Mean nearest-neighbour distance and density across crystals of space group P4/mmm

Take 7 crystals of space group P4/mmm. Their mean nearest-neighbour distance and density were worked out with PET-OMat-S in UPET 0.3.1, and that is what the table shows. Unlike the other columns, the mean atomic mass follows from the formula alone.

```
crystal   mean atomic mass (u)  mean nearest-neighbour distance (Å)  density (g/cm³)
Y2CoAg                      86                                 2.98            6.669
AgPd                       107                                 2.84           10.807
TiGa                        59                                 2.81            6.198
CoMo3                       87                                 2.67            9.827
Al3Co2Rh                    50                                 2.50            6.807
Ca2TiVO6                    27                                 2.09            3.942
LaV2AgO6                    44                                 2.09            6.267
```

The mean nearest-neighbour distance of AgPd is 2.84 Å and that of TiGa is 2.81 Å, about the same. Their mean atomic masses, though, come out quite different: 107 u and 59 u. Looking across the table, a larger mean nearest-neighbour distance tends to come with a higher mean atomic mass. Compare Y2CoAg with AgPd. The mean nearest-neighbour distance is larger for Y2CoAg (2.98 Å against 2.84 Å), but the mean atomic mass of Y2CoAg is lower (86 u against 107 u).